## Point defects in crystals that contain zirconium, calculated density of states near the Fermi level, maximum shift of a host atom, outward shift of the neighbours and defect formation energy

Listed below are 10 point defects in crystals that contain zirconium together with their density of states near the Fermi level, maximum shift of a host atom, outward shift of the neighbours and defect formation energy. All values were calculated with r2SCAN+rVV10 using the unnamed code.

| crystal | crystal structure | defect | DOS within 0.4 eV of the Fermi level (states/eV per atom) | max. shift of a host atom (Å) | mean outward shift of neighbours (Å) | defect formation energy (eV) |
|---|---|---|---|---|---|---|
| Zr4HfC2N3 | R3m | Zr vacancy (site 1 of 4), cell of 29 atoms | 0.207 | 0.13 | 0.1 | 5.42 |
| ZrHf3C4 | Pmmm | Hf vacancy (site 1 of 2), cell of 31 atoms | 0.240 | 0.12 | 0.1 | 9.73 |
| ZrHfN2 | P4/mmm | N vacancy (next to 4 Hf and 2 Zr), +1% biaxial strain in the (001) plane, cell of 31 atoms | 0.316 | 0.08 | 0.0 | 3.55 |
| ZrTiNbN3 | Imm2 | Zr-on-Nb antisite, cell of 30 atoms | 0.373 | 0.10 | 0.0 | -1.51 |
| ZrMoSe4 | P-6m2 | Zr-on-Mo antisite, cell of 24 atoms | 0.388 | 0.09 | 0.1 | -1.70 |
| ZrTiN2 | P4/mmm | Ti vacancy, cell of 31 atoms | 0.399 | 0.13 | 0.1 | 2.75 |
| ZrMoTe4 | P2_1/m | Te vacancy (site 1 of 4), cell of 23 atoms | 0.445 | 0.26 | 0.1 | 3.34 |
| ZrHfTi2W8 | P3m1 | W-on-Ti antisite (next to 3 Ti, 12 W and 1 Zr), cell of 36 atoms | 0.510 | 0.01 | 0.0 | 1.11 |
| Zr2V2SiGe | P4mm | Ge vacancy, cell of 23 atoms | 0.659 | 0.04 | 0.0 | 4.54 |
| ZrV2 | cubic Laves | Zr-on-V antisite, cell of 24 atoms | 1.683 | 0.17 | 0.2 | 0.29 |

When the crystals are compared by maximum shift of a host atom, those with the larger values are mostly found to have a larger outward shift of the neighbours too. An exception is found for the Zr-on-Nb antisite in ZrTiNbN3 and the Zr-on-Mo antisite in ZrMoSe4: the maximum shift of a host atom of the Zr-on-Nb antisite in ZrTiNbN3 is larger (0.10 Å against 0.09 Å), yet its outward shift of the neighbours is smaller (0.0 Å against 0.1 Å). The maximum shift of a host atom of the Te vacancy in ZrMoTe4, 0.26 Å, is the largest value in the table. At the other end, 0.01 Å is obtained for the W-on-Ti antisite in ZrHfTi2W8. Defect energies are for neutral defects, with atoms exchanged with the pure elements.